## Computed elastic constant C44, Debye temperature, minimum direct gap and formation energy of crystals that contain silver

The table below lists the elastic constant C44, Debye temperature, minimum direct gap and formation energy of 14 crystals that contain silver, calculated with PBEsol in VASP.

| crystal | structure | C44 (GPa) | elastic Debye temperature (K) | minimum direct gap (eV) | formation energy (eV/atom) |
|---|---|---|---|---|---|
| Cu3AgO2 | R-3m | 6.16 | 179 | 0.78 | -0.35 |
| GaAgTe2 | I-42d | 24.37 | 187 | 0.27 | -0.23 |
| AlGaAg2S4 | I-4 | 26.31 | 270 | 1.39 | -0.64 |
| Ag2ICl | P3m1 | 3.16 | 99 | 0.81 | -0.36 |
| AgPN2 | I-42d | 106.33 | 546 | 2.66 | -0.19 |
| MgAgF3 | cubic perovskite | 32.46 | 402 | 2.55 | -2.46 |
| BeAg2SnS4 | I-42m | 28.57 | 264 | 0.27 | -0.42 |
| SrAgTeF | P4/nmm | 27.41 | 225 | 1.33 | -1.95 |
| Ag3SBr | R3 | 12.01 | 171 | 0.82 | -0.17 |
| BaMgAg2P2O8 | P-3m1 | 28.94 | 367 | 2.94 | -2.17 |
| Cs2TiAg2Se4 | P4_2/mcm | 12.74 | 174 | 1.59 | -0.95 |
| YAgS2 | P3m1 | 9.12 | 236 | 2.06 | -1.37 |
| AgCl | rock salt | 4.63 | 142 | 3.07 | -0.42 |
| Mg3Ag2S4 | P-43m | 18.68 | 264 | 1.09 | -0.88 |

Crystals with a higher elastic constant C44 mostly have a higher Debye temperature as well. Compare SrAgTeF and Mg3Ag2S4: the elastic constant C44 is higher for SrAgTeF (27.41 GPa, against 18.68 GPa), but the Debye temperature is lower (225 K, against 264 K). Of GaAgTe2 and YAgS2, GaAgTe2 has the higher elastic constant C44, 24.37 GPa to 9.12 GPa, and still its Debye temperature (187 K) is lower than that of YAgS2 (236 K). So this pair breaks the tendency too.